### Computed ionisation energy and band gap of films with (100) faces

For 10 films with (100) faces, the table gives the ionisation energy and band gap that GPAW 26.7.0 yields at the HSE06@PBE level. Before these calculations, we relax the crystal structures with PBE.

| crystal | crystal structure | film | ionisation energy (eV) | band gap (eV) |
|---|---|---|---|---|
| Rb2S3(100) | Cmc2_1 | 11.3 Å | 5.111 | 2.410 |
| ZrO2(100) | I4_1/amd | 8.1 Å | 7.971 | 5.737 |
| AlIn2N3(100) | Cmc2_1 | 10.3 Å | 5.996 | 1.789 |
| Y2Si3N4O3(100) | P-42_1m | 7.6 Å | 5.165 | 2.651 |
| SiGeN2O(100) | P2_1 | 14.5 Å | 7.765 | 4.259 |
| AlGa2Sb3(100) | Imm2 | 6.6 Å | 4.979 | 0.639 |
| Al4N3F3(100) | C2 | 16.4 Å | 5.704 | 2.897 |
| KAlF4(100) | I-4m2 | 14.6 Å | 10.764 | 8.361 |
| SiO2(100) | P4_32_12 | 5.1 Å | 9.927 | 7.459 |
| ZnO(100) | P4_2/mnm | 11.2 Å | 7.240 | 2.652 |

Where the ionisation energy is higher, the band gap is usually larger too. AlIn2N3(100) and Y2Si3N4O3(100) run against this tendency: AlIn2N3(100) has the higher ionisation energy of the two (5.996 eV against 5.165 eV), yet its band gap, 1.789 eV, is smaller than that of Y2Si3N4O3(100), 2.651 eV. The ionisation energy reaches its maximum for KAlF4(100) (10.764 eV) and its minimum for AlGa2Sb3(100) (4.979 eV).